## Calculated surface energy and mean nearest-neighbour distance for a set of films that contain germanium

We report surface energy and mean nearest-neighbour distance of 11 films that contain germanium, all computed with PET-OMAD-S using UPET.

```
crystal,crystal structure,film,surface energy (J/m²),mean nearest-neighbour distance (Å)
SiGe2Pb(100),Pmn2_1,8.4 Å,0.81,2.48
Hf2Ge(101),I4/mcm,4.1 Å,2.01,2.77
CaBe2Ge2(110),P4/nmm,6.0 Å,0.99,2.45
GeTe(001),rock salt,8.5 Å,0.30,2.77
ZrWSi2Ge2(010),Amm2,4.8 Å,1.38,2.57
GeO2(0001),P3_121,7.6 Å,0.87,1.76
TiSiGe(110),F222,4.2 Å,1.97,2.49
Ge2SnPb(11-20),P3m1,4.5 Å,0.61,2.65
LaRhGe3(100),I4mm,4.4 Å,0.99,2.57
MoGe(001),P2_13,7.4 Å,1.98,2.51
Li2CdGe2Sn(11-20),R3m,6.7 Å,0.57,2.68
```

Among these crystals, Hf2Ge(101) shows the highest surface energy and GeTe(001) the lowest, with 2.01 J/m² and 0.30 J/m². The mean nearest-neighbour distance appears unrelated to the surface energy within this set.